Computed maximum zone-centre phonon frequency without LO shift, elastic constant C44, Young's modulus and density for crystals of four elements

The table lists the maximum zone-centre phonon frequency without LO shift, elastic constant C44, Young's modulus and density of 8 crystals of four elements, all calculated with SevenNet-l3i5+D3(BJ) in SevenNet.

```
crystal,structure,"max. phonon at Γ, no LO shift (cm⁻¹)",C44 (GPa),Young's modulus (GPa),density (g/cm³)
Cs2PbI3Cl3,R3m,234,3.86,10.6,4.6
Li2MgSb2O7,I4/mmm,836,52.85,172.0,4.7
Mg2CdHg2S5,I-4m2,348,19.69,38.1,4.9
Ga4Te2SeS,P3m1,271,5.96,26.2,4.9
Zn5TeSe2S2,I-4m2,296,31.68,60.1,5.0
CdAg2GeSe4,I-42m,260,11.58,25.6,5.7
SiGeSn2O8,I-4m2,954,76.07,218.8,5.7
ZrHfGe2O8,I-4,762,71.99,229.6,7.1
```

The table shows a tendency for the Young's modulus to increase along with the elastic constant C44. One exception involves CdAg2GeSe4 and Ga4Te2SeS. Although CdAg2GeSe4 has the higher elastic constant C44, with 11.58 GPa against 5.96 GPa, its Young's modulus of 25.6 GPa is lower than that of Ga4Te2SeS, 26.2 GPa. Of all entries, ZrHfGe2O8 shows the highest Young's modulus (229.6 GPa), while Cs2PbI3Cl3 shows the lowest (10.6 GPa).

Calculations of this kind do not show whether all of these crystals can be made, and some of them exist only on paper.